**A table of Poisson's ratio and elastic constant C44 for crystals that contain selenium**

The table lists the Poisson's ratio and elastic constant C44 of 18 crystals that contain selenium. All values were calculated with rev-vdW-DF2 in VASP.

| crystal | structure | Poisson's ratio | C44 (GPa) |
|---|---|---|---|
| W3MoTe3Se5 | P3m1 | 0.1982 | 18 |
| MoTeSe | P6_3mc | 0.2056 | 19 |
| WMoSe4 | P-6m2 | 0.2069 | 17 |
| CdSe | P6_3/mmc | 0.3855 | 15 |
| Hf2Se3S | P3m1 | 0.2127 | 12 |
| ReSeS | R3m | 0.2984 | 8 |
| CdSe | NiAs type | 0.4123 | 6 |
| RuSe2 | Pa-3 | 0.2314 | 78 |
| MgSe2 | Pa-3 | 0.2557 | 30 |
| WSe2 | P6_3/mmc | 0.2014 | 17 |
| Ni2SeS | P4mm | 0.3248 | 11 |
| Ga2TeSe | R3m | 0.2516 | 9 |
| SnSe | P6_3mc | 0.2640 | 14 |
| Pb2TeSe | P4/mmm | 0.2583 | 15 |
| WMo3Te6Se2 | P-6m2 | 0.1965 | 19 |
| WMoSe2S2 | P3m1 | 0.2080 | 18 |
| TiSeS | P-3m1 | 0.2063 | 17 |
| SnSe2 | R-3m | 0.2689 | 6 |

Elastic constant C44 and Poisson's ratio mostly run in opposite directions. A higher elastic constant C44 usually comes with a lower Poisson's ratio. An exception is RuSe2. Its elastic constant C44 of 78 GPa is higher than the 17 GPa of WSe2. Its Poisson's ratio of 0.2314 is higher than the 0.2014 of WSe2.